## Results for crystals that contain tellurium, volume per atom and density

Here are calculated values for 8 crystals that contain tellurium, covering volume per atom and density, obtained with HSE06 using the unnamed plane-wave code. The mean atomic mass column comes straight from the chemical formula rather than from the calculations.

| crystal | structure | volume per atom (Å³) | density (g/cm³) | mean atomic mass (u) |
|---|---|---|---|---|
| BeTe | rock salt | 19.3 | 5.87 | 68.3 |
| SrTe | P6_3/mmc | 46.3 | 3.86 | 107.6 |
| BaTe | P6_3/mmc | 54.1 | 4.07 | 132.5 |
| TiTe2 | CdI2 type | 27.2 | 6.17 | 101.0 |
| BeTe | zinc blende | 22.3 | 5.08 | 68.3 |
| Sn2TeSe | P4/mmm | 29.9 | 6.17 | 111.0 |
| SnTe2 | R-3m | 31.7 | 6.53 | 124.6 |
| SnTe | zinc blende | 46.0 | 4.44 | 123.2 |

The volume per atom spans from 19.3 Å³ for BeTe (rock salt) up to 54.1 Å³ for BaTe. Crystals with a larger volume per atom tend to have a higher mean atomic mass as well, though the trend is not strict. One pair that goes against the trend is SrTe and SnTe2. The volume per atom is 46.3 Å³ for SrTe and 31.7 Å³ for SnTe2, while the mean atomic mass is 107.6 u and 124.6 u, so the mean atomic mass of SrTe is lower despite its larger volume per atom.